For 18 crystals that contain titanium I calculated the mean nearest-neighbour distance and density of states near the Fermi level with r2SCAN-L, running the calculations in VASP 6.6.1. The results are in the table that follows.

```
crystal             mean nearest-neighbour distance (Å)  DOS within 0.2 eV of the Fermi level (states/eV per atom)
SrLaTi2O6 (I-42m)                                2.0975                                                       0.30
Ti2C (CdI2 type)                                 2.1167                                                       0.78
Ba2TiTaO6 (Fm-3m)                                2.1934                                                       0.24
Hf3TiN4 (Pmmm)                                   2.2186                                                       0.36
TiTaN (P4/nmm)                                   2.2227                                                       0.83
Ti2GaN (P6_3/mmc)                                2.2555                                                       0.42
TiSi2 (Cmcm)                                     2.4860                                                       0.26
TiCu4Ir (F-43m)                                  2.5139                                                       0.81
TiNb2Si2 (P4/mbm)                                2.5139                                                       0.27
TiCu4Ru (F-43m)                                  2.5154                                                       1.04
TiCu4Pt (F-43m)                                  2.5281                                                       0.42
TiAlCu6 (Pmm2)                                   2.5391                                                       0.46
Ti2AlW (P4_2/mmc)                                2.5631                                                       1.47
Ti3AlCu2 (P4/mmm)                                2.7074                                                       1.06
TiAu4 (I4/m)                                     2.8323                                                       0.73
Ti3Ga (Cu3Au type)                               2.8329                                                       1.00
Ti3Al (Cu3Au type)                               2.8539                                                       1.03
Ti3In (Cu3Au type)                               2.9392                                                       1.09
```

The highest density of states near the Fermi level in the table belongs to Ti2AlW, at 1.47 states/eV per atom, and the lowest to Ba2TiTaO6, at 0.24 states/eV per atom. A larger mean nearest-neighbour distance usually goes with a higher density of states near the Fermi level here. Compare TiNb2Si2 with Ti2C. Although TiNb2Si2 has the larger mean nearest-neighbour distance, 2.5139 Å against 2.1167 Å, its density of states near the Fermi level of 0.27 states/eV per atom is lower than that of Ti2C, 0.78 states/eV per atom.